Computed electron affinity, minimum direct gap and ionisation energy in a set of films that contain phosphorus

For 11 films that contain phosphorus, the electron affinity, minimum direct gap and ionisation energy were calculated with HSE03, using VASP. The results are given in the following table. Before these calculations, the structures were relaxed with PBE, which is not the method used here.

```
crystal	crystal structure	film	electron affinity (eV)	minimum direct gap (eV)	ionisation energy (eV)
Al2AsP(11-20)	R3m	4.0 Å	3.571	2.730	6.2
Al5As2P3(11-20)	R3m	7.9 Å	4.142	2.018	5.9
AlInP2(11-20)	–	8 Å, P at the surface	3.857	2.317	5.9
Al2In2AsP3(11-20)	–	8 Å, As at the surface	3.774	2.235	5.7
Al2In3As4P(010)	Cm	4.2 Å	3.420	2.357	5.7
In2AsP(11-20)	P3m1	6.4 Å	4.018	1.762	5.6
ZnSnAsP(010)	Cc	4.1 Å	4.111	1.765	5.6
In3AsP2(100)	I-4m2	4.3 Å	3.357	2.177	5.5
Al2In2SbP3(11-20)	–	8 Å, Sb at the surface	3.655	1.899	5.5
Ga2SbP(100)	Pmn2_1	8.3 Å	3.672	2.036	5.4
B2SbP(11-20)	P3m1	8.7 Å	4.317	1.173	5.1
```

Among these crystals the electron affinity is largest for B2SbP(11-20) (4.317 eV) and smallest for In3AsP2(100) (3.357 eV). The data indicate that a smaller electron affinity is usually found alongside a larger minimum direct gap. Compared with Al2In2SbP3(11-20), AlInP2(11-20) has a larger minimum direct gap, 2.317 eV against 1.899 eV. Its electron affinity, however, is larger: 3.857 eV against 3.655 eV.